Each row of the table is one of 10 point defects in crystals that contain nickel. The columns give the maximum atomic spin moment and density of states near the Fermi level. These are results of PBE calculations in VASP 6.6.1. These calculations start from structures relaxed with PBEsol.

```
crystal      crystal structure                                           defect  max. spin moment of an atom (μB)  DOS within 0.4 eV of the Fermi level (states/eV per atom)
Ni                         fcc                       Pd-doped, cell of 27 atoms                               0.7                                                        1.5
CdNi2O4                 I4_1/a                       Al-doped, cell of 28 atoms                               0.9                                                        0.4
FeNiP                    P-62m                                         16.7% As                               1.4                                                        0.6
Ni2Pd2SiGe3                 Pm  12.5% Mn, +3% biaxial strain in the (001) plane                               2.0                                                        0.3
FeNi2Ge                 P4/mmm                                           25% Bi                               2.1                                                        0.9
Ti4NiRu5                P4/mmm                                           20% Fe                               2.2                                                        0.6
MnNiP                    P-62m                       As-doped, cell of 27 atoms                               2.4                                                        0.6
Fe3Co2Ni3                P-4m2                                         16.7% Zn                               2.6                                                        0.9
Fe7Co4Ni3               P4/mmm                                         14.3% Cu                               2.8                                                        0.9
NiTe2                CdI2 type                       Mn-doped, cell of 27 atoms                               2.8                                                        0.6
```

The maximum atomic spin moment does not tell us much about the density of states near the Fermi level here.